## Crystals of space group I4/mmm that contain nitrogen: volume per atom, minimum optical phonon frequency and Fermi velocity

The table below lists the volume per atom, minimum optical phonon frequency and Fermi velocity of 6 crystals of space group I4/mmm that contain nitrogen, all calculated at the r2SCAN level with VASP 6.6.1.

```
crystal  volume per atom (Å³)  min. optical phonon at Γ (cm⁻¹)  mean Fermi velocity (×10⁵ m/s)
MgN2                     9.75                            183.3                            4.46
CaN2                    12.74                            282.4                            5.55
SrN2                    15.21                            247.9                            5.20
BaN2                    18.40                            220.8                            5.31
RbN2                    21.41                            172.8                            3.32
CsN2                    25.78                            156.0                            3.70
```

On the whole, crystals with a larger volume per atom have a lower minimum optical phonon frequency, though the tendency is not without exceptions. Compare SrN2 with MgN2. With 15.21 Å³ against 9.75 Å³, SrN2 has a larger volume per atom, yet its minimum optical phonon frequency of 247.9 cm⁻¹ is higher than the 183.3 cm⁻¹ of MgN2. At 25.78 Å³, the volume per atom of CsN2 is the largest in the table, whereas that of MgN2, at 9.75 Å³, is the smallest. A steady rise in volume per atom is seen in the series MgN2 9.75 Å³, CaN2 12.74 Å³, SrN2 15.21 Å³, BaN2 18.40 Å³, where only one element changes, moving down its group.